This table collects calculated values of net spin moment per atom and work function for 10 films that contain nickel. The calculations used PBE as implemented in Quantum ESPRESSO.

```
crystal	crystal structure	film	net moment per atom (μB)	work function (eV)
FeNi4(100)	C2/m	10.8 Å	1.1	4.80
FeNiCuO3(001)	–	13 Å, Cu at the surface	1.1	4.59
Ni3Pd2(100)	C2/m	3.7 Å	0.7	4.88
MnNi2Ge2(001)	Cmcm	14.9 Å	0.7	4.71
Ni2Pt(010)	P2_1/m	6.7 Å	0.7	4.74
ZnNiO2(001)	–	8 Å, Zn at the surface	0.5	3.90
Ni2Au(100)	C2/m	19.6 Å	0.4	5.11
InNi3(111)	Cu3Au type	6.5 Å	0.3	4.62
GaNi3(111)	Cu3Au type	8.3 Å	0.2	4.79
Ni2Cu3(001)	C2/m	4.0 Å	0.2	4.60
```

In these data, the net spin moment per atom and the work function appear unrelated.